Shear modulus, elastic constant C44, elastic constant C11 and elastic constant C12 of crystals that contain titanium

For 13 crystals that contain titanium, we calculated the shear modulus, elastic constant C44, elastic constant C11 and elastic constant C12. The calculations used PET-OMat-S+D3(BJ) and were carried out in UPET.

\begin{tabular}{lrrrrr}
\hline
crystal & structure & shear modulus (GPa) & C44 (GPa) & C11 (GPa) & C12 (GPa) \\
\hline
CaTiO3 & cubic perovskite & 106.0 & 94.83 & 349.33 & 99 \\
TiSi8SnC10 & R3m & 128.7 & 85.78 & 410.53 & 102 \\
Ti3Pt3SiGe2 & I-4m2 & 62.4 & 83.85 & 261.08 & 96 \\
Ti2InNi2P & R3m & 65.7 & 74.19 & 224.78 & 101 \\
TiPtGe & half-Heusler & 49.2 & 70.75 & 198.11 & 141 \\
Ti2GaPt2Sb & I-42d & 56.5 & 69.56 & 204.32 & 123 \\
TiCoBi & half-Heusler & 65.7 & 53.88 & 252.94 & 77 \\
ZrTiCo2Bi2 & P-4m2 & 68.4 & 51.69 & 222.90 & 106 \\
TiSn2Se5S & P3m1 & 19.7 & 10.20 & 107.55 & 32 \\
TiPbI6 & R3 & 6.7 & 6.96 & 22.60 & 8 \\
TiPbBr6 & R3 & 6.2 & 6.51 & 23.89 & 13 \\
TiPbCl6 & R3 & 5.8 & 6.50 & 25.73 & 16 \\
TiSnSe2S2 & P3m1 & 16.7 & 5.28 & 111.08 & 35 \\
\hline
\end{tabular}

TiPtGe has the highest elastic constant C12 in the table. The lowest belongs to TiPbI6. Crystals with a higher shear modulus tend to have a higher elastic constant C12 as well. CaTiO3 and TiPtGe go against this tendency. CaTiO3 has the higher shear modulus, 106.0 GPa against 49.2 GPa. Yet its elastic constant C12 is lower, 99 GPa against 141 GPa. In TiPbCl6 16 GPa, TiPbBr6 13 GPa, TiPbI6 8 GPa, a single element moves down its group. The elastic constant C12 drops steadily along the way. Among the crystals, 3 contain lead. Their mean elastic constant C12 is 12 GPa, compared with 91 GPa for the others.